## Table of volume per atom and density of states near the Fermi level for crystals that contain silicon

This table gives calculated values of the volume per atom and density of states near the Fermi level for 8 crystals that contain silicon. The calculations were carried out with r2SCAN in VASP 6.6.1.

| crystal | structure | volume per atom (Å³) | DOS within 0.2 eV of the Fermi level (states/eV per atom) |
|---|---|---|---|
| CoNi2Pt3Si3 | I-4m2 | 14.4 | 0.7 |
| Ti2VMoSi4 | Pmm2 | 14.3 | 0.5 |
| Ti2PdIrSi4 | Pm | 14.5 | 0.5 |
| CoNiSi | half-Heusler | 12.7 | 1.2 |
| Si7C | R3 | 15.9 | 0.1 |
| ZrPt3Si2Ge2 | Pm | 17.0 | 0.4 |
| NiPdPt2Si4 | Pm | 14.3 | 0.3 |
| Ir3Si | Cu3Au type | 13.8 | 1.0 |

Crystals with a larger volume per atom tend to have a lower density of states near the Fermi level, although the relation is not strict. Not every pair follows this rule. With 14.5 Å³ against 14.3 Å³, Ti2PdIrSi4 has a larger volume per atom than NiPdPt2Si4, but its density of states near the Fermi level is higher: 0.5 states/eV per atom compared with 0.3 states/eV per atom.